UPET calculations with PET-MAD-S 1.6 gave the surface energy and mean nearest-neighbour distance of the 9 films with (110) faces tabulated below.

| crystal | crystal structure | film | surface energy (J/m²) | mean nearest-neighbour distance (Å) |
|---|---|---|---|---|
| ScInAu2(110) | Heusler | 9.5 Å | 1.03 | 2.88 |
| Al(110) | fcc | 9.9 Å | 1.13 | 2.79 |
| Li7Sn2(110) | Cmmm | 11.9 Å | 1.07 | 2.68 |
| Ti2ZnSi(110) | Pmmm | 6.7 Å | 1.86 | 2.68 |
| Ti2SiGe(110) | P2/m | 4.5 Å | 1.34 | 2.60 |
| CdSe(110) | rock salt | 4.0 Å | 0.39 | 2.59 |
| LiPd2Ge(110) | Heusler | 10.6 Å | 0.88 | 2.56 |
| InP(110) | zinc blende | 12.6 Å | 0.72 | 2.53 |
| WMoSi4(110) | Cmme | 7.9 Å | 2.52 | 2.45 |

Knowing the mean nearest-neighbour distance says little here about the surface energy. Ti2SiGe(110) and CdSe(110) have nearly the same mean nearest-neighbour distance (2.60 Å and 2.59 Å) but clearly different surface energy (1.34 J/m² and 0.39 J/m²). ScInAu2(110) has the largest mean nearest-neighbour distance in the table (2.88 Å), WMoSi4(110) the smallest mean nearest-neighbour distance (2.45 Å).